This table contains density of states near the Fermi level and lattice parameter a of 16 crystals with the Heusler structure. The values come from LDA calculations run in GPAW. The mean atomic mass is not a calculated result. It follows from the chemical formula.

```json
[
  {"crystal": "ZrZnIr2", "DOS within 0.2 eV of the Fermi level (states/eV per atom)": 0.1, "mean atomic mass (u)": 135.3, "a (Å)": 6.21},
  {"crystal": "TiRu2Sn", "DOS within 0.2 eV of the Fermi level (states/eV per atom)": 0.1, "mean atomic mass (u)": 92.2, "a (Å)": 6.17},
  {"crystal": "Li2AuPd", "DOS within 0.2 eV of the Fermi level (states/eV per atom)": 0.2, "mean atomic mass (u)": 79.3, "a (Å)": 5.91},
  {"crystal": "LiAl2Pd", "DOS within 0.2 eV of the Fermi level (states/eV per atom)": 0.2, "mean atomic mass (u)": 41.8, "a (Å)": 6.00},
  {"crystal": "LiGaAg2", "DOS within 0.2 eV of the Fermi level (states/eV per atom)": 0.3, "mean atomic mass (u)": 73.1, "a (Å)": 6.16},
  {"crystal": "MnAu2Sn", "DOS within 0.2 eV of the Fermi level (states/eV per atom)": 0.3, "mean atomic mass (u)": 141.9, "a (Å)": 6.53},
  {"crystal": "AuPd2Bi", "DOS within 0.2 eV of the Fermi level (states/eV per atom)": 0.4, "mean atomic mass (u)": 154.7, "a (Å)": 6.52},
  {"crystal": "ScAlCu2", "DOS within 0.2 eV of the Fermi level (states/eV per atom)": 0.4, "mean atomic mass (u)": 49.8, "a (Å)": 6.06},
  {"crystal": "LiPd2Sn", "DOS within 0.2 eV of the Fermi level (states/eV per atom)": 0.4, "mean atomic mass (u)": 84.6, "a (Å)": 6.19},
  {"crystal": "YPt2Sn", "DOS within 0.2 eV of the Fermi level (states/eV per atom)": 0.5, "mean atomic mass (u)": 149.4, "a (Å)": 6.67},
  {"crystal": "HfNi2Sn", "DOS within 0.2 eV of the Fermi level (states/eV per atom)": 0.5, "mean atomic mass (u)": 103.6, "a (Å)": 6.13},
  {"crystal": "ZrNi2Sn", "DOS within 0.2 eV of the Fermi level (states/eV per atom)": 0.5, "mean atomic mass (u)": 81.8, "a (Å)": 6.16},
  {"crystal": "TiNi2Sn", "DOS within 0.2 eV of the Fermi level (states/eV per atom)": 0.6, "mean atomic mass (u)": 71.0, "a (Å)": 5.97},
  {"crystal": "TaGaPt2", "DOS within 0.2 eV of the Fermi level (states/eV per atom)": 0.6, "mean atomic mass (u)": 160.2, "a (Å)": 6.27},
  {"crystal": "HfGaNi2", "DOS within 0.2 eV of the Fermi level (states/eV per atom)": 0.7, "mean atomic mass (u)": 91.4, "a (Å)": 5.94},
  {"crystal": "FeOs2Sn", "DOS within 0.2 eV of the Fermi level (states/eV per atom)": 1.2, "mean atomic mass (u)": 138.8, "a (Å)": 6.11}
]
```

The largest lattice parameter a in the table belongs to YPt2Sn (6.67 Å), the smallest to Li2AuPd (5.91 Å). A higher mean atomic mass mostly goes with a larger lattice parameter a in this table. FeOs2Sn and LiPd2Sn do not follow this tendency. FeOs2Sn has the higher mean atomic mass (138.8 u against 84.6 u), but its lattice parameter a is smaller (6.11 Å against 6.19 Å). A second exception is HfGaNi2 against LiGaAg2: the mean atomic mass of HfGaNi2 is higher (91.4 u against 73.1 u), yet its lattice parameter a is smaller (5.94 Å against 6.16 Å). Along the series TiNi2Sn 5.97 Å, ZrNi2Sn 6.16 Å, HfNi2Sn 6.13 Å, where one element moves down its group, the lattice parameter a does not change in one direction throughout.